**Calculated layer spacing, band gap, effective hole mass and ionisation energy for sheets that contain tellurium**

VASP calculations at the PBE+D3(BJ) level gave the layer spacing, band gap, effective hole mass and ionisation energy of the 9 sheets that contain tellurium listed here.

```
crystal	layer spacing (Å)	band gap (eV)	hole mass (mₑ)	ionisation energy (eV)
CuTeBr	5.5662	0.9	1.55	5.130
Sb2Te2O	5.7167	0.4	0.44	4.493
TeO2	6.0100	2.3	0.56	5.868
CrSiTe3	6.6926	0.4	0.29	4.885
InTeI	6.8502	1.2	0.55	5.736
BiSb5Te6Se3	9.8720	0.4	0.27	4.804
Bi2Sb4Te6Se3	9.9070	0.4	0.24	4.860
Sb6Te8S	9.9669	0.4	0.22	4.747
Bi2Te3	10.1654	0.6	0.28	4.974
```

- The largest effective hole mass belongs to CuTeBr, the smallest to Sb6Te8S.
- Effective hole mass and layer spacing mostly move in opposite directions here.
- Compare Bi2Te3 and Bi2Sb4Te6Se3: the effective hole mass is 0.28 mₑ against 0.24 mₑ, the layer spacing 10.1654 Å against 9.9070 Å, so Bi2Te3 combines a larger effective hole mass with a layer spacing that is larger.